This entry collects bulk modulus and elastic constant C44 for 12 crystals that contain phosphorus. The values come from PET-MAD-S 1.6+D3(BJ) calculations carried out in UPET.

| crystal | structure | bulk modulus (GPa) | C44 (GPa) |
|---|---|---|---|
| CdHgPCl | R3m | 35.26 | 4 |
| Zn2PBr | P3m1 | 39.23 | 8 |
| HfPI | P3m1 | 29.91 | 11 |
| PTeI | P3m1 | 26.38 | 11 |
| AlP | R-3m | 82.87 | 29 |
| Al5Sb2P3 | R3m | 68.21 | 34 |
| BaZnPF | P4/nmm | 59.37 | 41 |
| InP | zinc blende | 66.51 | 41 |
| AlP | zinc blende | 82.09 | 64 |
| Al3GaPN3 | P6_3mc | 167.57 | 84 |
| TaP | I4_1md | 180.74 | 102 |
| AgPO3 | Fd-3m | 226.49 | 120 |

The bulk modulus ranges from 26.38 GPa for PTeI to 226.49 GPa for AgPO3. As a rule, though not always, a higher bulk modulus comes with a higher elastic constant C44. Compare AlP (R-3m) and BaZnPF: the bulk modulus is higher for AlP (R-3m) (82.87 GPa as opposed to 59.37 GPa), yet the elastic constant C44 of AlP (R-3m) is lower, at 29 GPa against 41 GPa.